Computed electron affinity and band gap for films with (110) faces

Below are 12 films with (110) faces with their electron affinity and band gap, each calculated with r2SCAN+D3(BJ) using the unnamed plane-wave code.

| crystal | crystal structure | film | electron affinity (eV) | band gap (eV) |
|---|---|---|---|---|
| Sr2SnO4(110) | Cmce | 5.2 Å | 1.96 | 2.68 |
| CdF2(110) | fluorite | 9.5 Å | 4.00 | 3.60 |
| ScGa2N3(110) | – | 10 Å, Sc at the surface | 1.80 | 1.46 |
| HfO2(110) | P2_1/c | 10.8 Å | 1.70 | 4.41 |
| Ga2InN3(110) | – | 10 Å, In at the surface | 4.32 | 0.44 |
| ZnO(110) | P4_2/mnm | 17.6 Å | 4.72 | 1.34 |
| LaSO(110) | Cmce | 10.7 Å | 1.61 | 2.19 |
| AlGa2N3(110) | – | 10 Å, Al at the surface | 3.46 | 2.23 |
| Mg2V2O7(110) | C2/m | 15.1 Å | 4.76 | 3.05 |
| ThGeO4(110) | I4_1/amd | 12.8 Å | 3.15 | 4.18 |
| MgHgTe2(110) | I-42d | 9.1 Å | 3.75 | 1.86 |
| SrCaSbI(110) | P4/mmm | 6.6 Å | 2.82 | 1.22 |

The electron affinity and the band gap show no clear relation in this table. No crystal here exceeds HfO2(110) in band gap (4.41 eV), and none falls below Ga2InN3(110) (0.44 eV). ZnO(110) and Mg2V2O7(110) have nearly the same electron affinity (4.72 eV and 4.76 eV) but clearly different band gaps (1.34 eV and 3.05 eV). The 3 crystals that contain gallium have a mean band gap of 1.38 eV, the others a mean of 2.73 eV.